## Table of density, formation energy and volume per atom for crystals that contain tin

Calculations with PBEsol in SIESTA gave the density, formation energy and volume per atom shown here. The table contains 10 crystals that contain tin.

```
crystal            density (g/cm³)  formation energy (eV/atom)  volume per atom (Å³)
CoNi2Sn2S2 (C2/m)            7.250                     -0.4237                  15.6
AgPd2Sn (P4/mmm)            11.004                     -0.3122                  16.6
NiPdSn2 (Pmn2_1)             9.328                     -0.3127                  17.9
AgAu3Sn4 (R3)               11.432                     -0.0749                  21.3
Si11Sn (P-4m2)               2.776                      0.0527                  21.3
Ge3Sn5C2 (Cm)                5.968                      0.5514                  23.2
TiSn3Se2S6 (C2)              4.418                     -0.6209                  23.6
Sn4As3 (R-3m)                6.606                     -0.1100                  25.1
CoCu2SnTe4 (C2)              6.266                      0.1530                  27.0
Sn4PbSe5 (I4/mmm)            6.539                     -0.5231                  27.3
```

Ge3Sn5C2 has the highest formation energy, with 0.5514 eV/atom. TiSn3Se2S6 has the lowest, with -0.6209 eV/atom. The density and the formation energy show no clear relation in this table.